Crystals of space group Cmmm that contain sulfur: calculated lattice parameter a, density and formation energy

The table that follows reports the lattice parameter a, density and formation energy of 7 crystals of space group Cmmm that contain sulfur, each calculated with PBE in SIESTA.

| crystal | a (Å) | density (g/cm³) | formation energy (eV/atom) |
|---|---|---|---|
| TiNbS4 | 8.39 | 3.7 | -1.201 |
| W2MoS9 | 9.13 | 3.7 | -0.108 |
| TiMoS4 | 8.28 | 3.9 | -0.887 |
| SrLi2TaNbS7 | 6.94 | 4.0 | -1.216 |
| ZrMoS4 | 8.54 | 4.1 | -0.956 |
| GePbS4 | 8.60 | 4.6 | 0.074 |
| HfMoS4 | 8.48 | 5.3 | -0.945 |

Among these crystals, W2MoS9 has the largest lattice parameter a at 9.13 Å, while SrLi2TaNbS7 has the smallest at 6.94 Å. The formation energy and the lattice parameter a largely move together, so a higher formation energy mostly comes with a larger lattice parameter a. The trend does not hold for TiMoS4 and ZrMoS4. Although the formation energy of TiMoS4, -0.887 eV/atom, is higher than that of ZrMoS4, -0.956 eV/atom, its lattice parameter a is smaller, at 8.28 Å against 8.54 Å. Going down the group in the series TiMoS4 8.28 Å, ZrMoS4 8.54 Å, HfMoS4 8.48 Å, the lattice parameter a rises at some steps and falls at others.

The densities here are likely slightly too low, since PBE usually gives volumes slightly larger than measured.